**Formation energy and maximum zone-centre phonon frequency without LO shift of crystals of space group P-4m2 that contain chlorine**

Here are 9 crystals of space group P-4m2 that contain chlorine. For each I give the formation energy and maximum zone-centre phonon frequency without LO shift as I calculated them at the PET-OMat-S level with UPET.

```
crystal	formation energy (eV/atom)	max. phonon at Γ, no LO shift (cm⁻¹)
Cs2Sn2Br3Cl3	-1.489	183
Tl2Cd2I3Cl3	-0.916	253
Pt2NCl	0.295	709
Cs2Ge2Br3Cl3	-1.363	174
Ni2PCl	-0.283	479
K2Cd2I3Cl3	-1.266	251
Sn2NCl	-0.119	401
Cs2Pb2Br3Cl3	-1.562	199
Mg2PCl	-0.695	371
```

Pt2NCl comes out on top in maximum zone-centre phonon frequency without LO shift at 709 cm⁻¹, while Cs2Ge2Br3Cl3 sits at the bottom with 174 cm⁻¹. There is a loose tendency for crystals with a higher formation energy to have a higher maximum zone-centre phonon frequency without LO shift too. Cs2Ge2Br3Cl3 and Cs2Pb2Br3Cl3 don't fit the trend. Although Cs2Ge2Br3Cl3 has the higher formation energy (-1.363 eV/atom versus -1.562 eV/atom), its maximum zone-centre phonon frequency without LO shift is lower: 174 cm⁻¹ against 199 cm⁻¹. The 3 crystals that contain bromine have a mean maximum zone-centre phonon frequency without LO shift of 185 cm⁻¹. For the others it is 411 cm⁻¹.